# Results for crystals of the NiAs type: lattice parameter c, Young's modulus and Debye temperature

Calculations with PET-OMat-S in UPET 0.3.1 give the lattice parameter c, Young's modulus and Debye temperature for each of the 12 crystals of the NiAs type in the table.

```
crystal   c (Å)  Young's modulus (GPa)  elastic Debye temperature (K)
MoC      5.7009                  541.1                          764.0
MoP      6.4551                  319.3                          572.0
ZrS      7.2368                  251.2                          538.1
AlRh     7.9142                  173.8                          405.3
TiAs     6.1742                  138.8                          389.4
CoAg     9.1413                  117.2                          292.9
CoBi     5.3606                  115.1                          243.4
RhPb     5.7893                   97.2                          208.6
YSb      7.4921                   86.9                          261.2
SmTe     7.7099                   61.1                          187.6
SiGe     5.6071                   39.8                          226.6
GeSn     7.0175                   31.1                          153.3
```

On the whole, the Young's modulus and the Debye temperature rise together: where the Young's modulus is higher, the Debye temperature is mostly higher too. An exception can be seen in CoBi and YSb. With a Young's modulus of 115.1 GPa against 86.9 GPa, CoBi has the higher Young's modulus, and still its Debye temperature is lower: 243.4 K against 261.2 K for YSb.